Calculations with AM05, run in SIESTA, supplied the surface energy, ionisation energy and band gap of the 12 films with (110) faces collected in the table below.

| crystal | crystal structure | film | surface energy (J/m²) | ionisation energy (eV) | band gap (eV) |
|---|---|---|---|---|---|
| HfO2(110) | I4_1/amd | 5.7 Å | 1.5 | 6.6 | 4.114 |
| InN(110) | zinc blende | 5.4 Å | 1.4 | 5.1 | 0.723 |
| BaO(110) | rock salt | 5.9 Å | 1.1 | 1.7 | 0.985 |
| YSc2N3(110) | I4/mmm | 4.6 Å | 1.1 | 2.6 | 0.259 |
| ZrNF(110) | half-Heusler | 7.3 Å | 0.8 | 5.1 | 3.207 |
| MgF2(110) | rutile | 13.1 Å | 0.7 | 8.6 | 5.761 |
| GaAs(110) | zinc blende | 16.0 Å | 0.7 | 4.8 | 0.936 |
| Ba2PtH6(110) | Cmce | 5.4 Å | 0.5 | 3.5 | 2.248 |
| ZnSnSb2(110) | I-42d | 4.4 Å | 0.4 | 4.7 | 0.584 |
| NaBr(110) | rock salt | 10.5 Å | 0.3 | 5.7 | 3.841 |
| ZnCl2(110) | I-42d | 10.3 Å | 0.3 | 7.5 | 3.770 |
| RbNaHI(110) | P4mm | 6.1 Å | 0.1 | 4.2 | 3.576 |

BaO(110) has the lowest ionisation energy in the table (1.7 eV), and MgF2(110) the highest (8.6 eV). There is a general trend linking the two properties. Crystals whose ionisation energy is higher mostly have a band gap that is larger too. The comparison between InN(110) and RbNaHI(110) breaks the pattern. The ionisation energy is 5.1 eV for InN(110) and 4.2 eV for RbNaHI(110), but the band gap of InN(110), 0.723 eV, is smaller than the 3.576 eV found for RbNaHI(110).